The table below lists gap between filled and empty levels and change in volume per atom for 8 point defects in crystals that contain hafnium. All values were calculated with r2SCAN in VASP 6.6.1.

| crystal | crystal structure | defect | gap between filled and empty levels (eV) | change in volume (%) |
|---|---|---|---|---|
| SrHfO3 | Cmcm | 4.17% N | 1.247 | 0.51 |
| Hf4CoIr3Sb4 | P-43m | Bi-doped, cell of 24 atoms | 1.300 | 0.71 |
| HfSn3O8 | Pmmm | Zr-doped, cell of 24 atoms | 2.543 | 0.82 |
| Hf2Si3C5 | P3m1 | Y-doped, cell of 40 atoms | 0.000 | 1.06 |
| Zr2HfTiO8 | I-4 | Sb-doped, cell of 48 atoms | 0.385 | 1.13 |
| HfZn2O4 | spinel | P-doped, cell of 28 atoms | 0.000 | 3.59 |
| HfO2 | rutile | 25% F | 0.000 | 5.01 |
| HfSi2N4 | Imma | 12.5% Sb | 0.000 | 7.43 |

Crystals with a larger gap between filled and empty levels mostly have a smaller change in volume per atom. It is a tendency, not a strict rule. Zr-doped HfSn3O8 is one case that doesn't fit. Its gap between filled and empty levels of 2.543 eV is larger than the 1.247 eV of SrHfO3 with 4.17% N. Its change in volume per atom of 0.82 % is larger than the 0.51 % of SrHfO3 with 4.17% N.